**Calculated density of states near the Fermi level and Fermi velocity of crystals of space group R-3m**

The following table covers 13 crystals of space group R-3m. Their density of states near the Fermi level and Fermi velocity are not measured values but results of PBE calculations that I carried out with CP2K.

```
crystal  DOS within 0.2 eV of the Fermi level (states/eV per atom)  mean Fermi velocity (×10⁵ m/s)
AlPt                                                           0.3                             9.5
MgPb                                                           0.3                            12.4
MgAg                                                           0.3                            11.8
ZrTaB2                                                         0.4                             6.9
GaCd3                                                          0.4                             9.3
AlPb                                                           0.5                            13.0
HgPSe2                                                         0.5                             6.8
BaZrS2                                                         0.5                             3.9
TiMoN2                                                         0.6                             5.4
AlInBi2                                                        0.6                             8.4
PtRu3                                                          1.1                             5.0
TiNb                                                           1.6                             4.0
Ti3W                                                           1.8                             2.8
```

Among these crystals, the Fermi velocity reaches its maximum of 13.0 ×10⁵ m/s for AlPb and its minimum of 2.8 ×10⁵ m/s for Ti3W. A higher density of states near the Fermi level usually goes with a lower Fermi velocity in this table. AlPb does not fit this tendency: its density of states near the Fermi level is higher than that of AlPt (0.5 states/eV per atom against 0.3 states/eV per atom), yet its Fermi velocity is higher (13.0 ×10⁵ m/s against 9.5 ×10⁵ m/s). Of the crystals in the table, 3 contain titanium. Their mean Fermi velocity is 4.1 ×10⁵ m/s, compared with 8.7 ×10⁵ m/s for the remaining ones.